Below are the band gap, effective hole mass and density of 10 crystals of space group I-4m2 that contain phosphorus, obtained from PBEsol calculations in VASP.

```
crystal     band gap (eV)  hole mass (mₑ)  density (g/cm³)
AlGa4As4P           0.902           0.133             4.76
Ga3AsP2             1.275           0.166             4.58
Al3Ga4As6P          1.013           0.169             4.45
Al8Sb4As3P          0.590           0.199             3.88
AlIn2P3             1.267           0.207             4.10
B3SbP2              0.371           0.254             4.44
BaLiGaP2            0.351           0.256             4.44
B3AsP2              0.957           0.260             3.84
Al3AsP2             1.353           0.305             2.84
Al6GaP7             1.432           0.332             2.60
```

Crystals with a larger effective hole mass tend to have a lower density. One departure from this trend concerns BaLiGaP2 and Al8Sb4As3P. Although the effective hole mass of BaLiGaP2 is larger (0.256 mₑ versus 0.199 mₑ), its density is higher (4.44 g/cm³ versus 3.88 g/cm³). The smallest effective hole mass, 0.133 mₑ, belongs to AlGa4As4P, and the largest, 0.332 mₑ, to Al6GaP7.